# Comparing mean nearest-neighbour distance and band gap across crystals of space group Imm2

This table covers 13 crystals of space group Imm2. For each one it gives the mean nearest-neighbour distance and band gap. We calculated these with r2SCAN, using VASP.

| crystal | mean nearest-neighbour distance (Å) | band gap (eV) |
|---|---|---|
| Ga2SbAs2P | 2.473 | 0.00 |
| Zn3Cu2O5 | 1.952 | 0.00 |
| ZrTiNbN3 | 2.174 | 0.00 |
| TaNb3C4 | 2.265 | 0.00 |
| Zr8Te3SeN8 | 2.336 | 0.00 |
| Hf2Ti2NbC2N3 | 2.187 | 0.00 |
| Li2GeTe3 | 2.625 | 0.15 |
| Hf2TiVO8 | 1.959 | 0.32 |
| B3P2N | 1.724 | 0.90 |
| Y3AlInN5 | 2.287 | 1.36 |
| Mg2CdSe2S | 2.504 | 2.63 |
| MgSc2HfO6 | 2.013 | 3.58 |
| ZrHfSi2O8 | 1.803 | 3.64 |

The band gap does not tell us much about the mean nearest-neighbour distance in this table. There is no clear pattern. The mean band gap is 1.89 eV for the 4 crystals that contain hafnium. It is 0.56 eV for the other crystals.